Crystals of space group R3 that contain sulfur: lattice parameter a and shear modulus

The table below lists the lattice parameter a and shear modulus of 11 crystals of space group R3 that contain sulfur, all calculated with SevenNet-l3i5 in SevenNet 0.13.0.

```json
[
  {"crystal": "Al2Hg3S6", "a (Å)": 7.1049, "shear modulus (GPa)": 14.64},
  {"crystal": "Hg6Se5S", "a (Å)": 7.6238, "shear modulus (GPa)": 11.77},
  {"crystal": "Al2GaInS6", "a (Å)": 6.2681, "shear modulus (GPa)": 29.61},
  {"crystal": "Al3GaIn4S12", "a (Å)": 6.3994, "shear modulus (GPa)": 23.61},
  {"crystal": "AlGaIn2S6", "a (Å)": 6.3842, "shear modulus (GPa)": 24.81},
  {"crystal": "Mg2GeSnS6", "a (Å)": 6.3883, "shear modulus (GPa)": 24.79},
  {"crystal": "ScAlGaInS6", "a (Å)": 6.3385, "shear modulus (GPa)": 28.74},
  {"crystal": "Sc2GaInS6", "a (Å)": 6.4606, "shear modulus (GPa)": 23.10},
  {"crystal": "LiTi2SbS6", "a (Å)": 6.2620, "shear modulus (GPa)": 18.18},
  {"crystal": "Mg3Al2S6", "a (Å)": 6.9200, "shear modulus (GPa)": 18.54},
  {"crystal": "Cd6Se5S", "a (Å)": 7.5508, "shear modulus (GPa)": 13.85}
]
```

There is a tendency in the table: a larger lattice parameter a mostly comes with a lower shear modulus. Compare Mg2GeSnS6 with LiTi2SbS6. Although Mg2GeSnS6 has a larger lattice parameter a (6.3883 Å versus 6.2620 Å), its shear modulus is higher (24.79 GPa versus 18.18 GPa).

In the lattice parameter a column the two ends are Hg6Se5S and LiTi2SbS6: Hg6Se5S has the largest lattice parameter a with 7.6238 Å, and LiTi2SbS6 the smallest lattice parameter a with 6.2620 Å. Averaged over the 5 crystals that contain indium, the lattice parameter a is 6.3702 Å. For the remaining crystals the average is 6.9750 Å. With nearly equal lattice parameter a (6.2681 Å and 6.2620 Å), Al2GaInS6 and LiTi2SbS6 still end up with quite different values of the shear modulus, 29.61 GPa and 18.18 GPa.